**Crystals of space group R-3m: band gap on the k-point mesh and net spin moment per atom**

For 11 crystals of space group R-3m, the band gap on the k-point mesh and net spin moment per atom were calculated with PBE+U using VASP 6.6.1 and are given below. A gap below 0.1 eV counts as zero.

```
crystal	gap on the k-point mesh (eV)	net moment per atom (μB)
Rb2NaCr3F12	3.2	0.50
CrAg5F8	0.9	0.21
Cs2MnSe2O6	3.8	0.00
Li2Eu2Fe15	0.0	1.01
Eu5W2B6	0.0	3.03
Cs2LiMn3F12	1.6	0.22
MnCu5F8	0.0	0.43
Rb2MgFeF6	3.8	0.40
Rb2CaNiF6	5.8	0.20
Cr4PbO8	0.0	0.77
Rb2MnCo3F12	0.3	0.33
```

As a rule, crystals whose net spin moment per atom is larger have a smaller band gap on the k-point mesh. One departure is seen for Rb2NaCr3F12, whose net spin moment per atom of 0.50 μB is larger than the 0.33 μB of Rb2MnCo3F12, while its band gap on the k-point mesh of 3.2 eV is larger than the 0.3 eV of Rb2MnCo3F12. A further exception is formed by Rb2MgFeF6 and CrAg5F8: Rb2MgFeF6 has the larger net spin moment per atom of the two (0.40 μB against 0.21 μB), yet its band gap on the k-point mesh is larger than that of CrAg5F8 (3.8 eV against 0.9 eV). The mean band gap on the k-point mesh is 3.3 eV among the 4 crystals that contain rubidium and 0.9 eV among the others.